## A table of Debye temperature and elastic constant C12 for crystals of space group P6/mmm

For 9 crystals of space group P6/mmm, the Debye temperature and elastic constant C12 were calculated with MACE-MPA-0 in MACE, and the results are collected below.

| crystal | elastic Debye temperature (K) | C12 (GPa) |
|---|---|---|
| BaSrPt10 | 248 | 110.56 |
| YZrCo6B4 | 597 | 151.53 |
| MnB2 | 915 | 188.80 |
| KAl9Co2 | 479 | 50.32 |
| ScZn5 | 374 | 41.78 |
| In2Ni3Sb | 294 | 80.20 |
| MgCo6Sn6 | 306 | 82.92 |
| LaGa2 | 315 | 27.96 |
| YSc3B8 | 954 | 66.42 |

Knowing the elastic constant C12 of one of these crystals tells us little about its Debye temperature. Among these crystals, LaGa2 has the lowest elastic constant C12, 27.96 GPa, and MnB2 the highest, 188.80 GPa.